**The density, transverse speed of sound and longitudinal speed of sound of crystals that contain tellurium**

Calculations with MACE-MPA-0, carried out in MACE, provide the density, transverse speed of sound and longitudinal speed of sound of the 16 crystals that contain tellurium listed in the table below.

| crystal | structure | density (g/cm³) | transverse speed of sound (km/s) | longitudinal speed of sound (km/s) |
|---|---|---|---|---|
| BaSrZnTeO6 | F-43m | 6.22 | 2.86 | 5.32 |
| Al3CuP2Te2 | P-4m2 | 3.96 | 2.66 | 5.12 |
| Co3NiTe4 | P2/m | 8.60 | 2.29 | 4.16 |
| AgTeSe2 | I4/mmm | 6.81 | 1.83 | 3.61 |
| Cu3PTe4 | I-42m | 5.79 | 1.67 | 3.47 |
| ZnCuTe2 | P4/mmm | 7.18 | 1.75 | 3.42 |
| MnCdTe2 | C2/m | 6.56 | 1.69 | 3.30 |
| MnCdTe2 | P-4m2 | 5.04 | 1.59 | 3.29 |
| GaInTe2 | P4/mmm | 6.41 | 1.73 | 3.29 |
| CdTe | P3_121 | 6.19 | 1.66 | 3.23 |
| Pb4TeS3 | Pm-3m | 7.39 | 1.74 | 3.18 |
| Sn4Te3S5 | R3m | 5.04 | 1.75 | 3.11 |
| MgHgTe2 | P6_3mc | 5.56 | 1.55 | 3.06 |
| ThBaTe4 | C2/m | 6.75 | 1.34 | 2.77 |
| Ag2PbTe3 | Cc | 6.32 | 0.82 | 2.53 |
| Rb2TeBr6 | Fm-3m | 3.74 | 1.09 | 2.01 |

In most cases, a higher transverse speed of sound is accompanied by a higher longitudinal speed of sound. Sn4Te3S5 departs from this tendency: its transverse speed of sound is higher than that of Cu3PTe4 (1.75 km/s against 1.67 km/s), yet its longitudinal speed of sound is lower (3.11 km/s against 3.47 km/s). Of the crystals in the table, BaSrZnTeO6 has the highest longitudinal speed of sound (5.32 km/s) and Rb2TeBr6 the lowest (2.01 km/s).